Calculated density, shear modulus, Debye temperature and maximum zone-centre phonon frequency without LO shift of crystals of three elements

For 13 crystals of three elements, the density, shear modulus, Debye temperature and maximum zone-centre phonon frequency without LO shift were calculated with MACE-MPA-0 using MACE 0.3.16, and the results are collected below.

\begin{tabular}{lrrrrr}
\hline
crystal & structure & density (g/cm³) & shear modulus (GPa) & elastic Debye temperature (K) & max. phonon at Γ, no LO shift (cm⁻¹) \\
\hline
Ta2NbW3 & Cmm2 & 16.24 & 85.5 & 298 & 189 \\
Hf2ZnPt & P4mm & 14.13 & 51.2 & 242 & 153 \\
ZrHf4N5 & R-3m & 12.34 & 128.5 & 471 & 460 \\
Zr2Hf3N5 & I4/mmm & 11.00 & 126.8 & 494 & 453 \\
W2Si3Ge & I4\_1md & 10.43 & 179.3 & 568 & 385 \\
MnCoNi6 & Pmm2 & 8.66 & 82.8 & 461 & 269 \\
PbTiO3 & cubic perovskite & 8.01 & 89.1 & 476 & 458 \\
FeNiB & Amm2 & 7.73 & 110.9 & 605 & 515 \\
CoCuSn8 & C222 & 7.58 & 17.4 & 177 & 176 \\
TaNiO4 & Cmmm & 7.29 & 74.7 & 469 & 697 \\
Zr3Sn3N8 & Imm2 & 6.39 & 57.9 & 419 & 637 \\
GaFe2Si & P-6m2 & 6.21 & 75.4 & 479 & 364 \\
ScInO3 & Cc & 5.64 & 65.9 & 494 & 635 \\
\hline
\end{tabular}

Across the table, a higher Debye temperature and a higher shear modulus generally occur together. Exceptions exist. One is ScInO3, whose Debye temperature of 494 K is higher than the 298 K of Ta2NbW3, while its shear modulus of 65.9 GPa is lower than the 85.5 GPa of Ta2NbW3. The same kind of exception is seen for FeNiB relative to ZrHf4N5. The Debye temperature of FeNiB is higher at 605 K versus 471 K, yet its shear modulus of 110.9 GPa is lower than the 128.5 GPa found for ZrHf4N5. The highest Debye temperature in the table belongs to FeNiB (605 K), the lowest Debye temperature to CoCuSn8 (177 K).